## The minimum optical phonon frequency, electronic permittivity and mean nearest-neighbour distance of crystals that contain molybdenum

Collected here are the minimum optical phonon frequency, electronic permittivity and mean nearest-neighbour distance of 20 crystals that contain molybdenum, as obtained from PBE+D3(BJ) calculations in VASP 6.6.1.

```
crystal    structure  min. optical phonon at Γ (cm⁻¹)  electronic relative permittivity  mean nearest-neighbour distance (Å)
MoTeSe           R3m                           138.38                              16.9                               2.5964
MoSe2       P6_3/mmc                            30.19                              14.4                               2.5278
WMo3Se8        P-6m2                            19.75                              14.1                               2.5299
MoSeS            R3m                           206.11                              14.0                               2.4439
MoSeS          P-3m1                            32.33                              13.6                               2.4441
WMoSe3S           Cm                           107.31                              13.6                               2.4673
WMoSe2S2          Cm                           117.37                              13.3                               2.4447
WMoSe2S2          Pm                           122.73                              13.3                               2.4437
MoS2             R3m                           286.32                              13.1                               2.3987
WMoSeS3           Cm                           134.12                              12.8                               2.4214
WMo3S8          Pmm2                            34.06                              12.4                               2.4000
WMoS4             Pm                           148.86                              12.4                               2.4014
WMoS4          P-3m1                            23.49                              12.2                               2.4030
W3MoS8           R3m                           130.79                              12.1                               2.4044
WMoO4             Cm                           190.98                               9.3                               2.0354
V2MoSiO10        P-4                           117.20                               5.0                               1.6793
CdMoTeO6     P-42_1m                            48.06                               4.9                               1.8775
MoO3            Ama2                            74.26                               4.2                               1.7541
ZrMo2O8        P-3m1                            34.13                               4.0                               1.7916
MoSnTeO8        P3m1                           -93.21                               3.7                               1.8128
```

In most cases, a crystal with a higher electronic permittivity also has a larger mean nearest-neighbour distance. An exception to the tendency is found in MoS2 and W3MoS8, where the electronic permittivity is higher for MoS2 (13.1 versus 12.1) while the mean nearest-neighbour distance of MoS2 is smaller (2.3987 Å versus 2.4044 Å).

The electronic permittivity spans from 3.7 for MoSnTeO8 up to 16.9 for MoTeSe. The 6 crystals that contain oxygen have a mean electronic permittivity of 5.2, the others one of 13.4. By convention, imaginary phonon frequencies are listed in the table as negative values. Any such value shows that the structure is unstable in this form. Some of these crystals exist only on paper, and calculations like these do not show which of them can be made.